## Table of formation energy, mean nearest-neighbour distance and density for crystals of three elements

Calculated data: formation energy, mean nearest-neighbour distance and density of 9 crystals of three elements. Method: PBEsol. Program: SIESTA 5.4.2.

| crystal | structure | formation energy (eV/atom) | mean nearest-neighbour distance (Å) | density (g/cm³) |
|---|---|---|---|---|
| Sc3InO | Pm-3m | −1.634 | 2.39 | 5.2 |
| GaIn3N4 | P-4m2 | −0.250 | 2.10 | 6.7 |
| NbCu3Se4 | P-43m | −0.397 | 2.45 | 5.6 |
| Ti2Si3C5 | R3m | −0.164 | 1.93 | 3.5 |
| LiCu2P2 | I4/mmm | −0.330 | 2.37 | 4.6 |
| GaMo4Se8 | F-43m | −0.624 | 2.45 | 6.9 |
| YHfN2 | P4/mmm | −2.125 | 2.33 | 9.7 |
| TiAlNi2 | Heusler | −0.636 | 2.53 | 6.4 |
| MgCd3O4 | Cmmm | −1.674 | 2.25 | 7.3 |

There is a tendency here. Crystals with a higher formation energy usually have a lower density. An example that breaks the trend is GaIn3N4, whose formation energy of −0.250 eV/atom is higher than the −1.634 eV/atom of Sc3InO, but whose density of 6.7 g/cm³ is higher than the 5.2 g/cm³ of Sc3InO. Formation energy ranges from −2.125 eV/atom for YHfN2 to −0.164 eV/atom for Ti2Si3C5.